# Computed elastic constant C33, density and elastic constant C44 for crystals that contain tungsten

We calculated the elastic constant C33, density and elastic constant C44 of 14 crystals that contain tungsten with PET-MAD-S 1.6+D3(BJ) in UPET 0.3.1. The results are collected in the table.

| crystal | C33 (GPa) | density (g/cm³) | C44 (GPa) |
|---|---|---|---|
| WSe2 (P6_3/mmc) | 32.3 | 9.09 | 3.7 |
| WAsBr (P6_3mc) | 48.1 | 9.00 | 6.3 |
| WMoTe4 (P-6m2) | 39.1 | 8.50 | 7.5 |
| W2Mo2TeSe7 (P3m1) | 39.6 | 8.06 | 8.0 |
| WSeS (P-3m1) | 49.9 | 8.45 | 8.1 |
| WTeSe (P-6m2) | 37.0 | 9.38 | 9.5 |
| WMoO4 (P-3m1) | 43.8 | 8.19 | 9.6 |
| WO2 (P6_3/mmc) | 47.0 | 10.15 | 12.7 |
| WS2 (P6_3/mmc) | 69.9 | 7.64 | 18.1 |
| Ba3WO6 (R-3) | 129.8 | 6.30 | 20.1 |
| Ga3In3WO12 (R3) | 335.2 | 7.24 | 67.6 |
| Mg3WO6 (R-3) | 212.2 | 5.45 | 80.5 |
| Sc3Ga3WO12 (R3) | 340.2 | 5.85 | 88.2 |
| Al3Ga3WO12 (R3) | 332.5 | 6.17 | 133.1 |

Of the crystals listed, Sc3Ga3WO12 has the highest elastic constant C33 (340.2 GPa) and WSe2 the lowest (32.3 GPa). The elastic constant C33 and the elastic constant C44 tend to rise together: a higher elastic constant C33 usually comes with a higher elastic constant C44.

WAsBr and WTeSe run against this tendency. The elastic constant C33 is 48.1 GPa for WAsBr and 37.0 GPa for WTeSe, but the elastic constant C44 of WAsBr, 6.3 GPa, is lower than that of WTeSe, 9.5 GPa. The comparison of WSeS with WMoO4 likewise departs from the trend: with a higher elastic constant C33 of 49.9 GPa against 43.8 GPa, WSeS still has a lower elastic constant C44, 8.1 GPa compared with 9.6 GPa.